Calculated Fermi velocity and density of states near the Fermi level for 17 crystals of two elements follow. Method: PW91, program: FLEUR. Geometry came from a prior PBEsol relaxation. Mean atomic mass is not a calculated result. It follows from the formula.

```
crystal   structure  mean Fermi velocity (×10⁵ m/s)  DOS within 0.2 eV of the Fermi level (states/eV per atom)  mean atomic mass (u)
Co2W         I4/mmm                           1.881                                                      1.393                   101
CoCu3    Cu3Au type                           2.302                                                      1.005                    62
FeCo           Cmme                           2.836                                                      1.085                    57
VPt3         I4/mmm                           3.163                                                      0.910                   159
Fe3Sn         Fm-3m                           3.322                                                      0.855                    72
NiPt           R-3m                           3.442                                                      1.402                   127
VH2        fluorite                           3.490                                                      0.463                    18
AgRu3    Cu3Au type                           3.505                                                      1.442                   103
VNi2           Immm                           3.521                                                      0.851                    56
TiCu         P4/nmm                           3.831                                                      0.598                    56
InPt3    Cu3Au type                           3.971                                                      0.749                   175
PdIr           R-3m                           4.117                                                      1.208                   149
ScGe           Cmcm                           4.325                                                      0.510                    59
ZnNi      CsCl type                           4.843                                                      0.578                    62
RuSi2      fluorite                           5.563                                                      0.747                    52
Cu3Bi         Fm-3m                           7.888                                                      0.339                   100
MgAu      CsCl type                          13.484                                                      0.280                   111
```

Fermi velocity and density of states near the Fermi level tend to move in opposite directions: where Fermi velocity is higher, density of states near the Fermi level is usually lower. The tendency does not hold for AgRu3 and CoCu3. Despite a higher Fermi velocity (3.505 ×10⁵ m/s against 2.302 ×10⁵ m/s), AgRu3 has a higher density of states near the Fermi level, 1.442 states/eV per atom against 1.005 states/eV per atom. Comparing PdIr with VH2 gives a further exception. With 4.117 ×10⁵ m/s, the Fermi velocity of PdIr is higher than the 3.490 ×10⁵ m/s of VH2, but the density of states near the Fermi level of PdIr is higher: 1.208 states/eV per atom versus 0.463 states/eV per atom. AgRu3 (3.505 ×10⁵ m/s) and VNi2 (3.521 ×10⁵ m/s) are close in Fermi velocity, yet their density of states near the Fermi level is 1.442 states/eV per atom and 0.851 states/eV per atom. AgRu3 has the highest density of states near the Fermi level, 1.442 states/eV per atom. MgAu has the lowest, 0.280 states/eV per atom.